The following table gives volume per atom and density of states near the Fermi level for 9 crystals that contain germanium. These are calculated values, obtained with GPAW at the LDA level. Densities from LDA are usually a little high, as the volumes it gives are slightly smaller than measured.

```
crystal,structure,volume per atom (Å³),DOS within 0.2 eV of the Fermi level (states/eV per atom)
NiGe,P6/mmm,13.4,0.598
Al2PdGe2,P-3m1,17.4,0.331
SiGe2Sn,P3m1,24.3,0.063
PtGe,P2_13,15.7,0.307
SiGe5C2,P3m1,17.7,0.285
TiGe,rock salt,16.3,0.310
GeSn,zinc blende,27.6,0.042
SiGe6Sn,P3m1,23.2,0.060
Ge7C,R3,17.8,0.209
```

Broadly, density of states near the Fermi level and volume per atom move in opposite directions: where the density of states near the Fermi level is higher, the volume per atom is usually smaller. Al2PdGe2 and PtGe are an exception: the density of states near the Fermi level of Al2PdGe2 is higher (0.331 states/eV per atom against 0.307 states/eV per atom), but its volume per atom of 17.4 Å³ is larger than that of PtGe (15.7 Å³). At the top of the range for volume per atom is GeSn, with 27.6 Å³. At the bottom is NiGe, with 13.4 Å³. Splitting the table, the 3 crystals that contain tin give a mean volume per atom of 25.0 Å³ and the others 16.4 Å³.